Calculated mean nearest-neighbour distance, density and minimum direct gap of crystals that contain aluminium

For 10 crystals that contain aluminium, we report the mean nearest-neighbour distance, density and minimum direct gap as obtained from calculations with revPBE, run in Quantum ESPRESSO 7.5. The column with the mean atomic mass is taken from the formula of each crystal rather than from the calculations. With revPBE, calculated volumes are usually a little larger than the measured values, so the densities come out slightly low.

```
crystal    structure  mean nearest-neighbour distance (Å)  density (g/cm³)  mean atomic mass (u)  minimum direct gap (eV)
ZnAl2O4       spinel                                1.950              4.4                  26.2                      3.9
Al5InN6          R32                                1.926              4.2                  27.8                      2.1
ScAl2GaN4      P-42m                                1.960              3.9                  28.1                      3.2
YAl2GaN4       P-42m                                1.994              4.3                  33.6                      2.4
Al2GaInN4      P-42m                                1.967              5.0                  36.8                      1.8
TaAlGe2O6     P4/mmm                                2.038              6.3                  44.9                      1.4
TaAlSn2O6     P4/mmm                                2.094              7.2                  54.1                      1.3
Ba2TaAlO6     P4/mmm                                2.152              7.2                  57.9                      1.5
ZnAl2Se4      spinel                                2.534              4.6                  62.2                      1.4
AlSb        wurtzite                                2.704              4.0                  74.4                      1.0
```

Looking at the minimum direct gap and the mean atomic mass side by side, one tends to fall as the other rises: a larger minimum direct gap mostly comes with a lower mean atomic mass. One departure from this trend is Ba2TaAlO6: its minimum direct gap of 1.5 eV is larger than that of TaAlGe2O6 (1.4 eV), yet its mean atomic mass, 57.9 u, is higher than the 44.9 u of TaAlGe2O6. Splitting the table into the 3 crystals that contain tantalum and all others gives mean minimum direct gaps of 1.4 eV and 2.3 eV, respectively. The minimum direct gap is largest for ZnAl2O4, with 3.9 eV, and smallest for AlSb, with 1.0 eV.